# Table of gap between filled and empty levels and maximum atomic spin moment for point defects in crystals that contain copper

For 10 point defects in crystals that contain copper, we calculated the gap between filled and empty levels and maximum atomic spin moment with r2SCAN in GPAW, and the results are listed in the table.

| crystal | crystal structure | defect | gap between filled and empty levels (eV) | max. spin moment of an atom (μB) |
|---|---|---|---|---|
| SrCu2O2 | I4_1/amd | 25% N | 0.00 | 0.17 |
| Cu3AgI4 | P-43m | Cd-doped, cell of 32 atoms | 0.02 | 0.20 |
| GaCuSe2 | I-42d | 25% Mo | 0.00 | 0.83 |
| ZnCu2O4 | I4_1/a | Zn-on-Cu antisite, cell of 28 atoms | 0.34 | 0.13 |
| Cu2WS4 | – | 12.5% As, sheet | 0.27 | 0.19 |
| CuBS2 | I-42d | Be-doped, cell of 32 atoms | 0.00 | 0.07 |
| Rb3CuO2 | P2_1/c | H interstitial, cell of 25 atoms | 0.17 | 0.05 |
| VMnCuO4 | Cmcm | Hf-doped, cell of 28 atoms | 0.00 | 4.33 |
| InCuGeSe4 | I-4 | In vacancy, cell of 34 atoms | 0.00 | 0.20 |
| Cr4AlCuSe8 | F-43m | C interstitial, cell of 29 atoms | 0.41 | 2.92 |

The maximum atomic spin moment runs from 0.05 μB for the H interstitial in Rb3CuO2 up to 4.33 μB for Hf-doped VMnCuO4. Sorting the table by maximum atomic spin moment does not put the gap between filled and empty levels in any recognisable order.